Results for crystals of space group P3m1 that contain selenium: minimum direct gaps

For 7 crystals of space group P3m1 that contain selenium, I calculated the minimum direct gaps with PBEsol in ABINIT, and the results are in the table below. Relaxation of the structures was done earlier, with PBE+D3(BJ). As for the mean atomic mass, that is taken from the formula rather than calculated.

| crystal | minimum direct gap (eV) | mean atomic mass (u) |
|---|---|---|
| W2SeS3 | 1.43 | 90.47 |
| HfSnSe2S2 | 1.14 | 86.54 |
| Al4Te2SeS | 1.10 | 59.27 |
| SnSeS | 1.10 | 76.58 |
| Mo4Se7S | 1.00 | 80.72 |
| Mo2TeSe2S | 0.85 | 84.92 |
| GaIn3TeSe3 | 0.19 | 97.34 |

The minimum direct gap and the mean atomic mass don't seem to be related in any clear way here. The largest minimum direct gap belongs to W2SeS3 (1.43 eV), while GaIn3TeSe3 has the smallest (0.19 eV).